Calculated values of minimum direct gap, density and volume per atom are given for 12 crystals of space group Cm that contain oxygen. The calculations used r2SCAN in VASP. The mean atomic mass is not a calculated result but follows from the formula.

| crystal | minimum direct gap (eV) | density (g/cm³) | mean atomic mass (u) | volume per atom (Å³) |
|---|---|---|---|---|
| AlBiO3 | 3.12 | 7.934 | 56.8 | 11.9 |
| InBiO3 | 3.47 | 7.620 | 74.4 | 16.2 |
| LuScTa2O8 | 4.57 | 6.862 | 59.2 | 14.3 |
| La3YO6 | 4.37 | 6.371 | 60.2 | 15.7 |
| W3MoO12 | 1.52 | 6.203 | 52.5 | 14.0 |
| Mg2GePbO4 | 2.02 | 6.146 | 49.1 | 13.3 |
| MgZr2ZnO6 | 3.27 | 5.552 | 36.8 | 11.0 |
| Al2GaInO6 | 3.17 | 5.155 | 33.5 | 10.8 |
| Mg2CdGeO4 | 1.33 | 4.888 | 37.2 | 12.6 |
| Zr2SiGeO8 | 4.29 | 4.509 | 34.3 | 12.6 |
| Sc4HfSi2GeO14 | 5.03 | 4.288 | 32.3 | 12.5 |
| MgVPO6 | 2.51 | 3.185 | 22.5 | 11.7 |

Of all the entries, AlBiO3 has the highest density, at 7.934 g/cm³. The lowest density, 3.185 g/cm³, is found for MgVPO6. The density and the mean atomic mass broadly move together: crystals with a higher density generally have a higher mean atomic mass. For AlBiO3 and La3YO6 the order is different: AlBiO3 has the higher density (7.934 g/cm³ versus 6.371 g/cm³), while its mean atomic mass (56.8 u) is lower than that of La3YO6 (60.2 u). La3YO6 is less dense than AlBiO3 despite its heavier atoms, because they take up more room: 15.7 Å³ per atom against 11.9 Å³. Density is mean atomic mass over volume per atom, so the larger volume outweighs the extra mass.